### Crystals of two elements: computed Young's modulus, elastic constant C12 and volume per atom

LDA calculations with SIESTA 5.4.2 were performed for 17 crystals of two elements, and the resulting Young's modulus, elastic constant C12 and volume per atom are given in the table.

| crystal | Young's modulus (GPa) | C12 (GPa) | volume per atom (Å³) |
|---|---|---|---|
| MgTe (wurtzite) | 32.7 | 32.7 | 32.920 |
| BaCl2 (fluorite) | 36.6 | 27.4 | 30.513 |
| SnS (WC type) | 48.3 | 40.8 | 23.172 |
| AuSn (NiAs type) | 67.5 | 95.5 | 22.220 |
| SnS2 (P6_3mc) | 69.1 | 38.2 | 21.840 |
| SnO (P4/nmm) | 70.9 | 86.3 | 16.941 |
| AlSb (wurtzite) | 76.1 | 39.1 | 28.810 |
| WSe3 (P6/mmm) | 83.3 | 32.5 | 31.763 |
| AgAu3 (Cu3Au type) | 94.2 | 162.2 | 16.610 |
| BAs (P-6m2) | 97.9 | 105.0 | 17.690 |
| YRh (CsCl type) | 108.6 | 109.8 | 18.912 |
| AlPd (CsCl type) | 157.6 | 158.0 | 13.767 |
| CoGe (P2_13) | 244.0 | 138.9 | 11.689 |
| GaN (wurtzite) | 280.1 | 135.2 | 11.199 |
| WO3 (P6/mmm) | 299.6 | 93.0 | 14.812 |
| FeNi (P4/mmm) | 304.3 | 77.9 | 10.320 |
| PtW3 (Cu3Au type) | 370.2 | 296.2 | 15.136 |

Among the crystals listed, PtW3 exhibits the highest elastic constant C12, at 296.2 GPa, while BaCl2 exhibits the lowest, at 27.4 GPa. Crystals with a higher elastic constant C12 tend to show a smaller volume per atom. An exception is provided by AgAu3 and FeNi: AgAu3 has the higher elastic constant C12 (162.2 GPa against 77.9 GPa), yet its volume per atom is larger (16.610 Å³ against 10.320 Å³). PtW3 and GaN do not follow the tendency either. With 296.2 GPa against 135.2 GPa, the elastic constant C12 of PtW3 is higher, but its volume per atom is larger (15.136 Å³ against 11.199 Å³).

It is known that LDA tends to give slightly smaller volumes than measured, and hence slightly high densities.